For 6 crystals that contain selenium we collect here the formation energy, elastic constant C12 and elastic constant C13, obtained from calculations with LDA in VASP 6.6.1.

| crystal | structure | formation energy (eV/atom) | C12 (GPa) | C13 (GPa) |
|---|---|---|---|---|
| HfSeS | P3m1 | −1.5175 | 27 | 8.38 |
| HfSe2 | CdI2 type | −1.3299 | 23 | 7.44 |
| SrNbSeO2 | P4/mmm | −2.3743 | 130 | 30.97 |
| Pb2SeS | R-3m | −0.5696 | 33 | 50.08 |
| K2TaNbSe6 | P4/mmm | −0.7833 | 39 | 39.46 |
| Cd3Te2Se | I-4m2 | −0.4064 | 31 | 43.41 |

There is a general tendency for the formation energy to be higher where the elastic constant C13 is higher. Compare SrNbSeO2 with HfSe2. Although SrNbSeO2 has the higher elastic constant C13 (30.97 GPa versus 7.44 GPa), its formation energy of −2.3743 eV/atom is lower than that of HfSe2, which is −1.3299 eV/atom.